Calculated band gap, density and formation energy of crystals of space group Pmmn that contain tin

So far, 11 crystals of space group Pmmn that contain tin have been calculated with r2SCAN in VASP, and their band gap, density and formation energy are listed in the table.

```json
[
  {"crystal": "Ag2PdSn", "band gap (eV)": 0.000, "density (g/cm³)": 10.3, "formation energy (eV/atom)": -0.17},
  {"crystal": "Ag3Sn", "band gap (eV)": 0.000, "density (g/cm³)": 9.7, "formation energy (eV/atom)": 0.02},
  {"crystal": "Ni3Sn", "band gap (eV)": 0.000, "density (g/cm³)": 9.7, "formation energy (eV/atom)": -0.14},
  {"crystal": "CuAg2Sn", "band gap (eV)": 0.000, "density (g/cm³)": 9.5, "formation energy (eV/atom)": 0.08},
  {"crystal": "Cu3Sn", "band gap (eV)": 0.000, "density (g/cm³)": 9.1, "formation energy (eV/atom)": 0.03},
  {"crystal": "ScTaSnAs", "band gap (eV)": 0.000, "density (g/cm³)": 8.2, "formation energy (eV/atom)": -0.45},
  {"crystal": "Hf2GeSnO8", "band gap (eV)": 2.812, "density (g/cm³)": 8.1, "formation energy (eV/atom)": -2.82},
  {"crystal": "ZnSnO2", "band gap (eV)": 1.090, "density (g/cm³)": 6.3, "formation energy (eV/atom)": -1.18},
  {"crystal": "SiGeSn2O8", "band gap (eV)": 2.467, "density (g/cm³)": 6.2, "formation energy (eV/atom)": -2.05},
  {"crystal": "SiGe2SnO8", "band gap (eV)": 2.570, "density (g/cm³)": 6.0, "formation energy (eV/atom)": -2.06},
  {"crystal": "MgSnO2", "band gap (eV)": 2.031, "density (g/cm³)": 5.0, "formation energy (eV/atom)": -1.86}
]
```

- Ranked by formation energy, CuAg2Sn stands at the top with 0.08 eV/atom and Hf2GeSnO8 at the bottom with -2.82 eV/atom.
- Where the formation energy is higher, the band gap is usually smaller.
- On average, the formation energy comes to -1.99 eV/atom for the 5 crystals that contain oxygen, against -0.11 eV/atom for the rest.